The table lists the formation energies of 11 crystals that contain platinum, calculated with PBEsol in SIESTA. The mean atomic mass given in the table is obtained from the formula, not from the calculations.

| crystal | structure | mean atomic mass (u) | formation energy (eV/atom) |
|---|---|---|---|
| TiAlCoPt | P4mm | 82.22 | -0.7227 |
| PdPtSi2 | P2_1/m | 89.42 | -0.6628 |
| TiPtSi | Pnma | 90.34 | -1.0886 |
| Zr6Ga2Pt | P-62m | 97.99 | -0.5818 |
| ZrPtSi | P4_222 | 104.80 | -0.5532 |
| Ni3Pt3Sb2 | P-4m2 | 125.60 | -0.0655 |
| NiPt2Rh | P3m1 | 137.94 | 0.0537 |
| NbPt | R-3m | 143.99 | -0.3657 |
| Pt2Ge | Pnma | 154.26 | -0.3115 |
| CuPt3 | Cmmm | 162.20 | -0.1089 |
| Ga2Pt8Te | P4/mmm | 166.15 | -0.2817 |

Of all crystals in the table, NiPt2Rh has the highest formation energy, at 0.0537 eV/atom. TiPtSi has the lowest, at -1.0886 eV/atom. The mean atomic mass and the formation energy tend to increase together: crystals with a higher mean atomic mass mostly have a higher formation energy. One exception is Pt2Ge. Its mean atomic mass is higher than that of Ni3Pt3Sb2 (154.26 u against 125.60 u), but its formation energy, -0.3115 eV/atom, is lower than that of Ni3Pt3Sb2, -0.0655 eV/atom. Of the crystals in the table, 3 contain silicon. Their mean formation energy is -0.7682 eV/atom, while that of the others is -0.2980 eV/atom.